This table summarises the Debye temperature and Young's modulus of 12 crystals that contain selenium. The values are not measured but were calculated with PET-OMat-S in UPET.

| crystal | structure | elastic Debye temperature (K) | Young's modulus (GPa) |
|---|---|---|---|
| ZnCrSe2 | P3m1 | 179 | 31 |
| SrAg2Se2 | P-3m1 | 175 | 39 |
| ZnCdHgSe3 | C222_1 | 190 | 48 |
| GaAgSe2 | I-42d | 208 | 49 |
| Sn4Te2SeS | P2/m | 208 | 57 |
| CdPbSe2 | R-3m | 191 | 57 |
| GeSeS | Imma | 266 | 60 |
| Sn2PbSe2S | P-3m1 | 211 | 60 |
| Al2Se3 | Immm | 323 | 81 |
| Cu2SeS | R-3m | 321 | 97 |
| Ir3TeSe5 | Cm | 259 | 116 |
| Co2SbAsSe2 | P2_1 | 396 | 181 |

At the extremes of the table are Co2SbAsSe2, whose Debye temperature of 396 K is the highest Debye temperature listed, and SrAg2Se2, whose Debye temperature of 175 K is the lowest Debye temperature. The Debye temperature and the Young's modulus rise together in most cases, though not in every pair of crystals. Al2Se3 departs from this trend. Its Debye temperature is higher than that of Ir3TeSe5 (323 K against 259 K), yet its Young's modulus is lower (81 GPa against 116 GPa).